Each row holds one of 7 crystals that contain tellurium, together with its mean nearest-neighbour distance and minimum direct gap. The values come from PBEsol calculations run in VASP.

| crystal | mean nearest-neighbour distance (Å) | minimum direct gap (eV) |
|---|---|---|
| Sc2Sb2Te5Se (Cm) | 2.85 | 0.59 |
| Zn5TeSe2S2 (I-4m2) | 2.41 | 1.09 |
| Sr2PdTeO6 (I4/m) | 2.10 | 1.16 |
| WTeO6 (P2_1/c) | 1.90 | 1.76 |
| Mg4Te2SeS (Pm) | 2.57 | 1.56 |
| Pb2TeSe (P-4m2) | 2.98 | 0.69 |
| BeCd4Te3Se2 (Imm2) | 2.63 | 0.66 |

At the top end of the minimum direct gap range stands WTeO6 with 1.76 eV. The bottom end is Sc2Sb2Te5Se with 0.59 eV. On the whole, mean nearest-neighbour distance and minimum direct gap move in opposite directions: where the mean nearest-neighbour distance is larger, the minimum direct gap tends to be smaller. For Mg4Te2SeS and Zn5TeSe2S2 the tendency is reversed: mean nearest-neighbour distance 2.57 Å against 2.41 Å, minimum direct gap 1.56 eV against 1.09 eV, so Mg4Te2SeS has the larger mean nearest-neighbour distance but the larger minimum direct gap.